Crystals of space group P-3m1: elastic constant C11 and formation energy

The table lists the elastic constant C11 and formation energy of 14 crystals of space group P-3m1, calculated with SevenNet-l3i5 in SevenNet 0.13.0. The mean atomic mass needs no calculation beyond the formula itself.

| crystal | C11 (GPa) | formation energy (eV/atom) | mean atomic mass (u) |
|---|---|---|---|
| Ba2SrHf3O9 | 285.83 | -3.38 | 69.4 |
| TaW2N3 | 361.23 | -0.26 | 98.4 |
| Zn2Fe3Au | 187.94 | 0.02 | 82.5 |
| Ba2ZrVS6 | 66.61 | -1.57 | 60.9 |
| Hf2AlW2C3 | 256.94 | -0.32 | 98.5 |
| YScAl2O6 | 261.79 | -3.22 | 28.4 |
| Ba3Zr2HfO9 | 269.59 | -3.28 | 61.1 |
| MnPd9Pt2 | 281.91 | -0.09 | 116.9 |
| CdPb2Te3 | 59.16 | -0.38 | 151.6 |
| Ti3V3Al2C4 | 301.94 | -0.67 | 33.2 |
| LaYAl2O6 | 180.77 | -3.15 | 37.8 |
| Pb3Te2S | 66.61 | -0.45 | 151.5 |
| TaNbN2 | 525.82 | -0.96 | 75.5 |
| LaAl2Ga2 | 96.72 | -0.38 | 66.5 |

The mean atomic mass does not follow the elastic constant C11 in any evident way in these data. The elastic constant C11 ranges from 59.16 GPa for CdPb2Te3 to 525.82 GPa for TaNbN2.